The mean nearest-neighbour distance and surface energy of films that contain germanium

The table below lists the mean nearest-neighbour distance and surface energy of 10 films that contain germanium, which we calculate with PET-MAD-S 1.6 in UPET.

```
crystal         crystal structure   film  mean nearest-neighbour distance (Å)  surface energy (J/m²)
MgGeN2(11-20)                 R3m  9.6 Å                                1.851                   1.32
NiPtGe2(010)               P2_1/m  3.6 Å                                2.378                   1.03
Si2Ge2SnC(100)               Imm2  7.7 Å                                2.082                   1.25
TiVGe2(100)                  Immm  3.6 Å                                2.553                   1.77
NiGe(100)                    Pnma  8.0 Å                                2.346                   1.89
W2Si3Ge(010)                 Amm2  9.2 Å                                2.550                   2.01
Hf3Ge2(100)                P4/mbm  3.6 Å                                2.738                   2.32
PtIrSiGe(100)              Pmn2_1  5.4 Å                                2.385                   1.71
Si2GeC(100)                Pmn2_1  9.9 Å                                1.995                   0.60
Co2SiGe(100)                 P2_1  9.1 Å                                2.307                   1.53
```

- The mean nearest-neighbour distance ranges from 1.851 Å for MgGeN2(11-20) to 2.738 Å for Hf3Ge2(100).
- Where the mean nearest-neighbour distance is larger, the surface energy is mostly higher too.
- NiPtGe2(010) and MgGeN2(11-20) go against this tendency: NiPtGe2(010) has the larger mean nearest-neighbour distance (2.378 Å against 1.851 Å), yet its surface energy is lower (1.03 J/m² against 1.32 J/m²).
- Although NiPtGe2(010) and NiGe(100) share almost the same mean nearest-neighbour distance (2.378 Å and 2.346 Å), their surface energy is clearly different, 1.03 J/m² and 1.89 J/m².